### Computed minimum direct gaps of crystals of space group R3

The following 8 crystals of space group R3 were calculated with PBE. The program was GPAW 26.7.0. The table shows their minimum direct gaps. A prior relaxation with r2SCAN provided the crystal structures. One column differs in kind. The mean atomic mass follows from the formula and is not a calculated result.

```
crystal     mean atomic mass (u)  minimum direct gap (eV)
Mg2SiGeO6                  24.53                     5.03
Mg2HfGeO6                  39.57                     4.18
MgZrCdGeO6                 39.66                     3.15
Zn3Al2S6                   40.22                     2.58
MgCdGeSnO6                 42.40                     1.75
MgHfCdGeO6                 48.38                     3.09
Zn3SeS2                    56.54                     1.79
Al2Hg3S6                   77.10                     1.14
```

Of all entries, Mg2SiGeO6 has the largest minimum direct gap (5.03 eV). At the other end stands Al2Hg3S6, with 1.14 eV. Crystals with a higher mean atomic mass tend to have a smaller minimum direct gap. The rule is not strict. Compare MgHfCdGeO6 and Zn3Al2S6. The mean atomic mass of MgHfCdGeO6 is higher, at 48.38 u against 40.22 u. Yet its minimum direct gap is larger: 3.09 eV against 2.58 eV.

The results say nothing about whether every crystal here can be made. Several may exist only on paper.